Calculations with PBEsol in VASP gave the defect formation energy, maximum shift of a host atom and outward shift of the neighbours shown here for 8 point defects in crystals that contain tantalum.

| crystal | crystal structure | defect | defect formation energy (eV) | max. shift of a host atom (Å) | mean outward shift of neighbours (Å) |
|---|---|---|---|---|---|
| TaMoN2 | P3m1 | Mo-on-Ta antisite (site 2 of 2), cell of 32 atoms | 0.791 | 0.04 | -0.004 |
| TaNb3P4 | C2 | Nb-on-Ta antisite, cell of 32 atoms | -0.164 | 0.00 | 0.000 |
| Ti2TaN3 | P-3m1 | N vacancy (site 3 of 3), cell of 47 atoms | 2.039 | 0.07 | 0.001 |
| Cs2TaBr6 | Fm-3m | Cs vacancy, cell of 35 atoms | 2.424 | 0.04 | 0.011 |
| TaNbN | P31m | Nb vacancy, cell of 26 atoms | 3.166 | 0.13 | 0.037 |
| TaMo3N4 | P-6m2 | Mo vacancy (site 1 of 2), cell of 31 atoms | 1.837 | 0.14 | 0.044 |
| TiTaAlC | P-3m1 | Al-on-C antisite (next to 6 Ti), cell of 32 atoms | 5.969 | 0.25 | 0.250 |
| TaNbO5 | Amm2 | O vacancy (site 5 of 5), cell of 27 atoms | 5.977 | 0.38 | 0.308 |

The largest maximum shift of a host atom in the table belongs to the O vacancy in TaNbO5 (0.38 Å), the smallest maximum shift of a host atom to the Nb-on-Ta antisite in TaNb3P4 (0.00 Å). Crystals with a larger maximum shift of a host atom tend to have a larger outward shift of the neighbours. Against the trend, the Mo-on-Ta antisite in TaMoN2, although its maximum shift of a host atom (0.04 Å) is larger than that of the Nb-on-Ta antisite in TaNb3P4 (0.00 Å), has an outward shift of the neighbours of -0.004 Å, which is smaller than the 0.000 Å of the Nb-on-Ta antisite in TaNb3P4. The energies listed are for neutral defects, with the pure elements as the reservoir for exchanged atoms.